The table below lists the width of the top valence band, shortest interatomic distance and volume per atom of 6 crystals of space group Pnnm, calculated with PBEsol in the unnamed code.

| crystal | top valence band width (eV) | shortest distance (Å) | volume per atom (Å³) |
|---|---|---|---|
| FeP2 | 0.75 | 2.21 | 12.3 |
| FeS2 | 1.06 | 2.19 | 13.0 |
| FeAs2 | 0.60 | 2.33 | 14.7 |
| CaCl2 | 0.54 | 2.72 | 27.4 |
| RuP2 | 1.34 | 2.24 | 14.3 |
| AlHO2 | 1.18 | 1.21 | 6.9 |

A crystal with a larger shortest interatomic distance usually has a smaller width of the top valence band, with some exceptions. The trend does not hold for RuP2 and FeS2. Although the shortest interatomic distance of RuP2 is larger, at 2.24 Å compared with 2.19 Å, its width of the top valence band is larger: 1.34 eV against 1.06 eV. The largest width of the top valence band in the table belongs to RuP2 (1.34 eV), the smallest to CaCl2 (0.54 eV). Although the shortest interatomic distance of FeP2 (2.21 Å) is close to that of RuP2 (2.24 Å), their width of the top valence band differs clearly: 0.75 eV against 1.34 eV.